# Work function, density of states near the Fermi level and surface energy of films with (0001) faces

For 13 films with (0001) faces, the work function, density of states near the Fermi level and surface energy were calculated with PBE, using CP2K, and are listed in the table.

```
crystal       crystal structure    film  work function (eV)  DOS within 0.2 eV of the Fermi level (states/eV per atom)  surface energy (J/m²)
NbCo3(0001)            P6_3/mmc   6.2 Å                 4.9                                                      1.867                   2.64
Sc3Cd(0001)            P6_3/mmc  13.0 Å                 3.6                                                      1.713                   1.18
Zr(0001)                 P6/mmm  14.7 Å                 3.4                                                      1.107                   2.01
W3Mo(0001)                 R-3m   3.7 Å                 4.0                                                      1.041                   3.44
ZnPd3(0001)            P6_3/mmc   4.5 Å                 5.0                                                      1.027                   1.23
Hf(0001)                    hcp  22.7 Å                 4.5                                                      1.002                   1.80
NbMo2(0001)           CdI2 type   8.4 Å                 4.1                                                      0.968                   3.14
TaGe2(0001)              P6_222   9.0 Å                 4.4                                                      0.811                   1.75
TaSi2(0001)              P6_222  11.0 Å                 4.4                                                      0.728                   2.44
NbSi2(0001)              P6_422  13.2 Å                 4.2                                                      0.684                   2.32
Pt2Si3(0001)           P6_3/mmc  18.2 Å                 4.4                                                      0.325                   1.15
Zn3Cu(0001)            P6_3/mmc   8.6 Å                 4.4                                                      0.260                   0.78
Zn(0001)                    hcp  14.8 Å                 4.1                                                      0.199                   0.34
```

Across these entries, the work function and the surface energy vary without an evident pattern between them. The work function ranges from 3.4 eV for Zr(0001) to 5.0 eV for ZnPd3(0001).